# The band gaps of crystals of space group I-42m

The table lists the band gaps of 11 crystals of space group I-42m, calculated with HSE06 in the unnamed code. The calculations start from structures that had already been relaxed with r2SCAN. The mean atomic mass is determined by the formula and is independent of the calculations.

```
crystal     mean atomic mass (u)  band gap (eV)
LaScGa2O6                     42          4.754
Mg2AlAgSe4                    62          2.863
CdAg2SiTe4                   108          1.077
InAgHg2Te4                   142          0.436
Cu3SbSe4                      79          0.000
In4GeSb2S                    101          0.223
Be3HgO4                       36          3.102
In4GeSb2Se                   107          0.210
LaLuSc2O6                     50          4.882
ZnAu2SnSe4                   112          0.000
Cu2ZnSnSe4                    78          0.617
```

In most pairs of crystals, the one whose mean atomic mass is higher has the smaller band gap. Take InAgHg2Te4 and Cu3SbSe4. The mean atomic mass of InAgHg2Te4 is higher, 142 u against 79 u, but its band gap, 0.436 eV, is larger than that of Cu3SbSe4, 0.000 eV.

The tendency is also broken by CdAg2SiTe4 and In4GeSb2S, since the higher mean atomic mass belongs to CdAg2SiTe4 (108 u, against 101 u for In4GeSb2S) while CdAg2SiTe4 has the larger band gap (1.077 eV, against 0.223 eV). The 3 crystals that contain oxygen have a mean band gap of 4.246 eV. For the others, the mean is 0.678 eV.

These calculations do not show whether every crystal listed can actually be made. Some are known only on paper.